For 7 crystals that contain aluminium, we calculated the band gap and effective electron mass with PBE+U as implemented in SIESTA 5.4.2. All structures were first relaxed with PBEsol, a method other than the one used here. The mean atomic mass follows from the formula alone and does not come from the calculations.

| crystal | structure | band gap (eV) | electron mass (mₑ) | mean atomic mass (u) |
|---|---|---|---|---|
| Ba3ZrAl2O8 | Cm | 2.8 | 0.562 | 48.9 |
| LiAl10CuO16 | P2/m | 1.3 | 0.378 | 21.3 |
| La4AlCuO8 | C2/m | 1.0 | 1.422 | 55.3 |
| Ba3HfAl2O8 | Cm | 2.9 | 0.530 | 55.2 |
| LiAl5O8 | Pmna | 5.0 | 0.398 | 19.3 |
| Ba3Al2SnO8 | Cm | 2.0 | 0.455 | 50.9 |
| Al5CuO8 | Pmna | 1.1 | 0.366 | 23.3 |

On the whole, the effective electron mass and the mean atomic mass rise together, with a larger effective electron mass mostly matching a higher mean atomic mass. The tendency does not hold for LiAl5O8 and Al5CuO8. Although LiAl5O8 has a larger effective electron mass, 0.398 mₑ compared with 0.366 mₑ, its mean atomic mass of 19.3 u is lower than the 23.3 u of Al5CuO8. Of all crystals listed, La4AlCuO8 has the largest effective electron mass (1.422 mₑ), while Al5CuO8 has the smallest effective electron mass (0.366 mₑ).